The net spin moments per atom of 19 crystals that contain nickel in this table come from LDA calculations in VASP 6.6.1. Before these calculations, each structure was relaxed with PBE. Mean atomic mass is fixed by the formula, so it is not a result of these calculations.

```
crystal,structure,mean atomic mass (u),net moment per atom (μB)
NiCO3,R-3c,23.7,0.4
Li2Mn3NiO8,R-3m,26.1,0.7
K2NiF4,I4/mmm,30.4,0.3
Ni4SiGeO8,F-43m,33.1,0.6
Fe7NiB4,Amm2,41.1,1.0
FeNi4S8,R-3m,42.1,0.2
GaFeNi2N,P4/mmm,51.4,0.4
Ga2FeNi5N2,I4/mmm,51.7,0.2
Co3NiSiGe,Pm,56.0,0.1
MnFe2CoNi2,P2/m,57.2,1.9
Fe6Co5Ni,Pmmm,57.4,2.1
MnFe2Ni9,Cmmm,57.9,1.2
TiNi6SiGe5,P-6m2,60.9,0.0
Fe3Co4Ni2Sn3,P-3m1,73.1,1.1
Ti2FeNiSn2,P-4m2,74.6,0.3
NiMo,P4/mmm,77.3,0.0
Fe3CoNi2Sn6,Cmmm,88.0,0.4
Fe3Co2NiSn6,Cmmm,88.0,0.4
Mn2NiTe4,spinel,97.0,0.8
```

Split by whether they contain manganese, the crystals give mean net spin moment per atom values of 1.1 μB (4 crystals) and 0.5 μB (the rest). Between the net spin moment per atom and the mean atomic mass of these crystals no clear connection appears.